Results for nitrogen vacancies: outward shift of the neighbours and maximum shift of a host atom

Computed values of the outward shift of the neighbours and maximum shift of a host atom are given for 14 nitrogen vacancies. We used PBEsol within VASP.

```json
[
  {"crystal": "Ga3PN2", "crystal structure": "P3m1", "defect": "N vacancy (site 1 of 4), cell of 35 atoms", "mean outward shift of neighbours (Å)": -0.2, "max. shift of a host atom (Å)": 0.954},
  {"crystal": "AlBN2", "crystal structure": "P3m1", "defect": "N vacancy (next to 1 Al and 3 B), −1% biaxial strain in the (0001) plane, cell of 35 atoms", "mean outward shift of neighbours (Å)": 0.1, "max. shift of a host atom (Å)": 0.379},
  {"crystal": "MgSiN2", "crystal structure": "Pna2_1", "defect": "N vacancy (site 2 of 2), cell of 31 atoms", "mean outward shift of neighbours (Å)": 0.0, "max. shift of a host atom (Å)": 0.113},
  {"crystal": "Ta5NbC3N3", "crystal structure": "Imm2", "defect": "N vacancy (next to 5 Ta), cell of 35 atoms", "mean outward shift of neighbours (Å)": 0.0, "max. shift of a host atom (Å)": 0.112},
  {"crystal": "Sc2GaIn2N5", "crystal structure": "R3m", "defect": "N vacancy (site 3 of 5), cell of 29 atoms", "mean outward shift of neighbours (Å)": 0.0, "max. shift of a host atom (Å)": 0.104},
  {"crystal": "Hf3N4", "crystal structure": "Fd-3m", "defect": "N vacancy, cell of 27 atoms", "mean outward shift of neighbours (Å)": 0.1, "max. shift of a host atom (Å)": 0.100},
  {"crystal": "AlGa5N6", "crystal structure": "P3m1", "defect": "N vacancy (site 4 of 6), cell of 47 atoms", "mean outward shift of neighbours (Å)": -0.1, "max. shift of a host atom (Å)": 0.099},
  {"crystal": "Zr3CN2", "crystal structure": "I4/mmm", "defect": "N vacancy, cell of 29 atoms", "mean outward shift of neighbours (Å)": 0.1, "max. shift of a host atom (Å)": 0.095},
  {"crystal": "Ti2InN3", "crystal structure": "P-3m1", "defect": "N vacancy (next to 6 Ti), cell of 23 atoms", "mean outward shift of neighbours (Å)": 0.1, "max. shift of a host atom (Å)": 0.082},
  {"crystal": "Al5GaN6", "crystal structure": "P3m1", "defect": "N vacancy (site 4 of 6), cell of 47 atoms", "mean outward shift of neighbours (Å)": 0.0, "max. shift of a host atom (Å)": 0.081},
  {"crystal": "SiGe5N8", "crystal structure": "Pm", "defect": "N vacancy (site 8 of 8), cell of 27 atoms", "mean outward shift of neighbours (Å)": -0.1, "max. shift of a host atom (Å)": 0.081},
  {"crystal": "Zr2HfN3", "crystal structure": "P-3m1", "defect": "N vacancy (next to 6 Zr), cell of 23 atoms", "mean outward shift of neighbours (Å)": 0.0, "max. shift of a host atom (Å)": 0.049},
  {"crystal": "NbN", "crystal structure": "NiAs type", "defect": "N vacancy, cell of 35 atoms", "mean outward shift of neighbours (Å)": 0.0, "max. shift of a host atom (Å)": 0.043},
  {"crystal": "TaN", "crystal structure": "NiAs type", "defect": "N vacancy, cell of 35 atoms", "mean outward shift of neighbours (Å)": 0.0, "max. shift of a host atom (Å)": 0.034}
]
```

The maximum shift of a host atom and the outward shift of the neighbours show no clear relation in this table. Among these crystals, the maximum shift of a host atom is largest for the N vacancy in Ga3PN2 (0.954 Å). It is smallest for the N vacancy in TaN (0.034 Å).